This entry records work function and mean nearest-neighbour distance for 12 films with (110) faces that contain indium. None of the values are measured: each comes from a PBEsol calculation in GPAW.

```
crystal            crystal structure                     film  work function (eV)  mean nearest-neighbour distance (Å)
K5In2Hg8(110)                      –  11 Å, In at the surface                3.15                                 3.10
LiIn(110)                  CsCl type                   18.9 Å                3.57                                 2.94
In(110)                            –  10 Å, In at the surface                3.80                                 3.17
SrIn2PbTe4(110)                    –  13 Å, Sr at the surface                3.95                                 3.09
InW(110)                           –   9 Å, In at the surface                4.02                                 2.71
InAg(110)                          –  10 Å, Ag at the surface                4.27                                 2.80
Sc3In3Ag4Au2(110)                  –   7 Å, Ag at the surface                4.28                                 2.86
InPbTe2(110)                  P4/mmm                    9.5 Å                4.38                                 3.08
Al3InCu2(110)                   Fmm2                    4.3 Å                4.52                                 2.51
In2GePbTe4(110)                    –  13 Å, Ge at the surface                4.55                                 2.94
AlGa2InCo4(110)                    –   8 Å, In at the surface                4.67                                 2.43
InP(110)                   rock salt                    9.7 Å                4.67                                 2.66
```

Of the crystals listed, In(110) has the largest mean nearest-neighbour distance, at 3.17 Å, whilst AlGa2InCo4(110) has the smallest, at 2.43 Å. On the whole, crystals with a larger work function have a smaller mean nearest-neighbour distance. The tendency is not without exceptions.

In2GePbTe4(110) goes against this: its work function is larger than that of InW(110) (4.55 eV against 4.02 eV), yet its mean nearest-neighbour distance is larger (2.94 Å against 2.71 Å). Another pair that goes against the trend is SrIn2PbTe4(110) and LiIn(110). The work function of SrIn2PbTe4(110) is larger (3.95 eV vs 3.57 eV), but its mean nearest-neighbour distance of 3.09 Å is larger than the 2.94 Å of LiIn(110).